## Table of change in volume per atom and distance to the site's neighbours for point defects in crystals that contain aluminium

Listed here are 10 point defects in crystals that contain aluminium with their change in volume per atom and distance to the site's neighbours. The values were calculated with MACE-MPA-0+D3(BJ), using MACE.

```
crystal	crystal structure	defect	change in volume (%)	mean distance to neighbours (Å)
Al2GaInO6	R3	Si-doped, cell of 40 atoms	-1.0	1.836
VCr2AlO6	R3	Si-doped, cell of 40 atoms	-0.2	1.838
MgZnAl4O8	F-43m	In-doped, cell of 28 atoms	4.3	2.135
AlGaO3	R3	Pb-doped, cell of 40 atoms	3.6	2.175
ScAl2Ga3N6	P31m	11.1% Pb	2.7	2.199
GaAlN2	P3m1	16.7% Cd	3.8	2.203
AlGa3In2N6	Cm	Cd-doped, cell of 24 atoms	0.5	2.216
SrAl4O7	C2/c	Pb-doped, cell of 48 atoms	2.6	2.289
Al4CdP4Se	R3m	As-doped, cell of 40 atoms	0.0	2.512
Al2GaInSb4	P-4m2	12.5% Ge	-2.1	2.561
```

No consistent connection between the change in volume per atom and the distance to the site's neighbours can be seen among these crystals. Among the entries, 5 crystals contain oxygen. Their mean distance to the site's neighbours is 2.055 Å, while that of the others is 2.338 Å.